We look at the volume per atom and density of 10 crystals of three elements. The numbers are calculated, not measured. The method is r2SCANh, and the program is VASP.

```
crystal,structure,volume per atom (Å³),density (g/cm³)
HfZnN2,R-3m,11.03,10.2
SrHfN2,R-3m,14.15,8.6
CeSnO4,P4/mmm,12.10,7.4
TiZnO3,R-3,10.29,5.2
LaSiO,R-3m,20.09,5.0
Ga3As2P,I-4m2,21.75,5.0
CaSnSe2,P4/mmm,26.77,4.9
AgBS2,I-42d,16.05,4.7
CaSiO3,cubic perovskite,9.07,4.3
LiBS2,I-42d,14.65,2.3
```

For these crystals, the density and the volume per atom appear unrelated. Take the mean atomic mass in u. Divide it by the volume per atom in Å³. Multiply by 1.6605, and the result is the density in g/cm³. Of all crystals in the table, HfZnN2 has the highest density, at 10.2 g/cm³. The lowest density belongs to LiBS2, at 2.3 g/cm³.